# Table of films that contain chlorine with band gap and electron affinity

The table below lists the band gap and electron affinity of 15 films that contain chlorine, all calculated with r2SCAN in the unnamed plane-wave code.

```
crystal	crystal structure	film	band gap (eV)	electron affinity (eV)
KClO3(010)	P2_1/m	8.4 Å	5.6	1.2
Li5NCl2(11-20)	R-3m	9.0 Å	2.1	1.5
LiCuBrCl(11-20)	P3m1	9.7 Å	2.5	2.8
BaSrBiCl(110)	P4/mmm	9.9 Å	0.8	2.5
K3Na2Cl5(110)	–	11 Å, Na at the surface	4.7	1.9
KAlClF3(100)	–	7 Å, Cl at the surface	6.0	2.1
RbCl(001)	rock salt	13.4 Å	5.5	0.8
NaLi2Sc3N3Cl3(010)	Cm	5.0 Å	2.5	2.5
KCl(110)	rock salt	11.3 Å	5.1	0.9
InCl(001)	Cmcm	11.3 Å	2.0	3.2
SrPbCl4(11-20)	–	8 Å, Pb at the surface	4.0	2.5
Li2ClF(11-20)	P3m1	10.7 Å	6.3	1.3
Cd2PCl(11-20)	R3m	4.3 Å	2.3	3.6
LiCl(110)	rock salt	19.7 Å	5.9	1.1
CuCl(110)	zinc blende	7.5 Å	2.0	3.5
```

On the whole, electron affinity and band gap move in opposite directions here. Where the electron affinity is larger, the band gap is usually smaller. For KAlClF3(100) and KCl(110), the electron affinity is 2.1 eV and 0.9 eV, and the band gap is 6.0 eV and 5.1 eV. Here the crystal with the larger electron affinity has the larger band gap, against the tendency. SrPbCl4(11-20) and Li5NCl2(11-20) are also an exception. The electron affinity of SrPbCl4(11-20) (2.5 eV) is larger than that of Li5NCl2(11-20) (1.5 eV), and still the band gap of SrPbCl4(11-20) (4.0 eV) is larger than the 2.1 eV of Li5NCl2(11-20). If you take the 4 entries that contain potassium, their band gap averages 5.3 eV. For the others the average is 3.3 eV.